**Point defects in crystals that contain aluminium: maximum gap near the Fermi level, distance to the site's neighbours and change in volume per atom**

The table lists maximum gap near the Fermi level, distance to the site's neighbours and change in volume per atom for 9 point defects in crystals that contain aluminium. All values were calculated with SCAN in VASP 6.6.1.

```
crystal	crystal structure	defect	max. gap near the Fermi level (eV)	mean distance to neighbours (Å)	change in volume (%)
AlInAsP	P3m1	Pb-doped, cell of 36 atoms	0.61	2.75	2.299
Al4Sb3P	Cm	16.7% Te	0.80	2.73	0.236
Al5InP6	C222	Te-doped, cell of 24 atoms	1.69	2.71	2.507
AlSb	wurtzite	Sn-doped, −0.75% biaxial strain in the (0001) plane, cell of 36 atoms	1.22	2.64	0.334
AlGa5As4P2	Pm	25% Ge	0.32	2.45	0.182
ScAlIn2N4	P-42m	25% Cd	1.20	2.22	0.553
Al4CO4	Cmc2_1	12.5% S	2.25	2.19	5.320
Ga3AlN4	P-43m	Mg-doped, cell of 32 atoms	2.63	2.04	1.630
MgAlGaO4	R3m	25% N	1.32	2.04	3.588
```

Crystals with a larger change in volume per atom mostly have a larger maximum gap near the Fermi level as well. Pb-doped AlInAsP and Sn-doped AlSb are one exception. The change in volume per atom of Pb-doped AlInAsP is larger (2.299 % against 0.334 %). But its maximum gap near the Fermi level is smaller (0.61 eV against 1.22 eV). The mean maximum gap near the Fermi level is 0.85 eV for the 4 crystals that contain phosphorus, and 1.72 eV for the others. Mg-doped Ga3AlN4 has the largest maximum gap near the Fermi level, at 2.63 eV. AlGa5As4P2 with 25% Ge has the smallest, at 0.32 eV.